We compute the surface energy and mean nearest-neighbour distance of 13 films with (10-10) faces with PET-OMat-S, using UPET, and collect the results in the table below.

```
crystal            crystal structure    film  surface energy (J/m²)  mean nearest-neighbour distance (Å)
VMoN2(10-10)                   P-3m1   4.9 Å                   1.79                               2.0251
Sc2AlN3(10-10)                 P-3m1  10.7 Å                   2.76                               2.0387
Cr2AlC(10-10)               P6_3/mmc   9.8 Å                   2.66                               2.1222
MoN(10-10)                  P6_3/mmc   9.9 Å                   1.64                               2.1317
Ta2C(10-10)                CdI2 type  10.8 Å                   3.23                               2.1587
MnCo(10-10)                     R-3m   4.9 Å                   2.69                               2.3969
NbMn(10-10)                     R-3m   5.2 Å                   1.45                               2.4097
TiNbAl2Ru4(10-10)               R-3m   6.2 Å                   2.67                               2.5335
Mg2PtSi(10-10)              P6_3/mmc  11.1 Å                   1.35                               2.5840
KBiS2(10-10)                    R-3m   6.0 Å                   0.65                               2.7523
Na2Pt(10-10)                P6_3/mmc   8.5 Å                   0.38                               2.7940
PtTe(10-10)                NiAs type  14.6 Å                   0.32                               2.7971
Mg5In(10-10)                   P-62m  19.2 Å                   0.66                               3.1211
```

The surface energy and the mean nearest-neighbour distance run in opposite directions: where the surface energy is higher, the mean nearest-neighbour distance is usually smaller. The trend does not hold for Ta2C(10-10) and VMoN2(10-10). Although the surface energy of Ta2C(10-10) is higher (3.23 J/m² against 1.79 J/m²), its mean nearest-neighbour distance is larger (2.1587 Å against 2.0251 Å).

Another exception involves MoN(10-10) and TiNbAl2Ru4(10-10). Here TiNbAl2Ru4(10-10) shows the higher surface energy, 2.67 J/m² against 1.64 J/m², and nevertheless a larger mean nearest-neighbour distance, 2.5335 Å against 2.1317 Å for MoN(10-10). With 3.23 J/m², Ta2C(10-10) reaches the highest surface energy of the set. PtTe(10-10) marks the other end with 0.32 J/m².